Here we collect the band gap and formation energy of 10 crystals of space group C2/m that contain sulfur. The values come from calculations with PBEsol, run in VASP. The mean atomic mass is set by the formula of each crystal. The calculations do not affect it.

| crystal | mean atomic mass (u) | band gap (eV) | formation energy (eV/atom) |
|---|---|---|---|
| Sr3Ir2S7 | 73 | 0.000 | −1.0335 |
| Sr3Nb2S7 | 56 | 0.000 | −1.5237 |
| Nb5Se2S2 | 76 | 0.000 | −0.8964 |
| HfW2SnS8 | 77 | 0.000 | −0.7566 |
| Sn2Pb3Se2S3 | 111 | 0.000 | −0.5003 |
| Pb7Se2S5 | 126 | 0.187 | −0.5444 |
| PtSn3Se4S4 | 83 | 0.240 | −0.3994 |
| Pb8Te4Se3S | 152 | 0.403 | −0.4486 |
| AlGa2Cu3S6 | 46 | 0.668 | −0.5005 |
| SnCS4 | 43 | 0.953 | 0.1026 |

Crystals with a higher formation energy mostly have a larger band gap as well. An exception is Sn2Pb3Se2S3. Its formation energy of −0.5003 eV/atom is higher than the −0.5444 eV/atom of Pb7Se2S5. Its band gap of 0.000 eV is smaller than the 0.187 eV of Pb7Se2S5. Sn2Pb3Se2S3 and AlGa2Cu3S6 have nearly the same formation energy, −0.5003 eV/atom and −0.5005 eV/atom. Their band gap differs clearly: 0.000 eV against 0.668 eV. PBEsol usually gives band gaps that are smaller than measured.